The table lists 10 crystals of space group P4/mmm that contain nitrogen with their lattice parameter a and density of states near the Fermi level. Every value comes from my PBE calculations in SIESTA.

```
crystal  a (Å)  DOS within 0.2 eV of the Fermi level (states/eV per atom)
TaCrN2   3.071                                                       0.46
HfNbCN   3.220                                                       0.36
TiNbCN   3.096                                                       0.38
HfNbN2   3.174                                                       0.45
ZrNbCN   3.242                                                       0.37
HfTiCN   3.191                                                       0.31
VMoN2    3.014                                                       0.83
TiTaN2   3.081                                                       0.46
ZrNbN2   3.191                                                       0.46
TiWN2    3.048                                                       0.54
```

Of all the crystals here, ZrNbCN has the largest lattice parameter a, 3.242 Å, and VMoN2 the smallest lattice parameter a, 3.014 Å. There is a loose tendency for crystals with a higher density of states near the Fermi level to have a smaller lattice parameter a.

I'd point out ZrNbN2 and TiNbCN as a counterexample. ZrNbN2 has a density of states near the Fermi level of 0.46 states/eV per atom and TiNbCN one of 0.38 states/eV per atom, while their lattice parameters a are 3.191 Å and 3.096 Å, so the lattice parameter a of ZrNbN2 is larger. Among the 5 crystals that contain niobium, the mean lattice parameter a is 3.185 Å, compared with 3.081 Å for the remaining ones. When only one element is replaced by the next one down its group, the lattice parameter a goes up and down: TiNbCN 3.096 Å, ZrNbCN 3.242 Å, HfNbCN 3.220 Å.